Using VASP at the rev-vdW-DF2 level, I obtained the mean nearest-neighbour distance, formation energy and minimum direct gap of 9 crystals that contain tellurium, as listed below. The column of mean atomic mass needs no calculation, since the formula determines it.

```
crystal      structure  mean atomic mass (u)  mean nearest-neighbour distance (Å)  formation energy (eV/atom)  minimum direct gap (eV)
HgWTeO6        P-42_1m                    68                                1.903                     -1.4754                    2.511
W3MoTe4Se4          Pm                   123                                2.607                     -0.3308                    0.917
ScSnBiTe4          R3m                   126                                3.013                     -0.5869                    0.691
YGe2SbTe5         P3m1                   110                                2.980                     -0.4646                    0.550
Pb4TeSeS2         Pmm2                   137                                2.830                     -0.4877                    0.436
SnPbTe2         Pmn2_1                   145                                3.157                     -0.3498                    0.387
Ge2Bi2Te5          R3m                   133                                2.990                     -0.1456                    0.348
W2Mo2Te5S3          Pm                   108                                2.602                     -0.4169                    0.336
GeBi2Sb2Te7       P3m1                   136                                3.055                     -0.1636                    0.247
```

In this table SnPbTe2 has the largest mean nearest-neighbour distance, 3.157 Å, and HgWTeO6 the smallest, 1.903 Å. In most cases, the crystal with the larger mean nearest-neighbour distance also has the higher mean atomic mass. One counterexample is ScSnBiTe4 compared with Pb4TeSeS2. Its mean nearest-neighbour distance is larger (3.013 Å versus 2.830 Å), while its mean atomic mass is lower (126 u versus 137 u).